The table below lists the density, shear modulus and bulk modulus of 11 crystals of space group I4mm, as calculated with SevenNet-l3i5 in SevenNet.

| crystal | density (g/cm³) | shear modulus (GPa) | bulk modulus (GPa) |
|---|---|---|---|
| Nb2VCN2 | 7.3 | 116 | 262 |
| HfTi2CN2 | 8.2 | 149 | 257 |
| Zr2HfCN2 | 9.0 | 134 | 251 |
| WSiGe | 10.9 | 94 | 216 |
| CuAg2Mo2 | 10.1 | 38 | 175 |
| Al3FeCo2Ni2 | 6.5 | 57 | 174 |
| Fe2SiGe3 | 7.1 | 42 | 138 |
| Mn2Ag3Pd3 | 9.7 | 35 | 108 |
| Zr4Ti4Ag3Hg | 7.6 | 30 | 103 |
| SrSc2HfGe2 | 5.9 | 25 | 63 |
| Ba3SrCl4F4 | 4.2 | 16 | 39 |

In general, a higher shear modulus goes along with a higher bulk modulus in these crystals, with some exceptions. A counterexample appears with HfTi2CN2 and Nb2VCN2: with 149 GPa against 116 GPa, HfTi2CN2 has the higher shear modulus, and still its bulk modulus is lower, at 257 GPa compared with 262 GPa. If the crystals that contain carbon are taken separately, their 3 values of bulk modulus average 257 GPa, whereas the others average 127 GPa.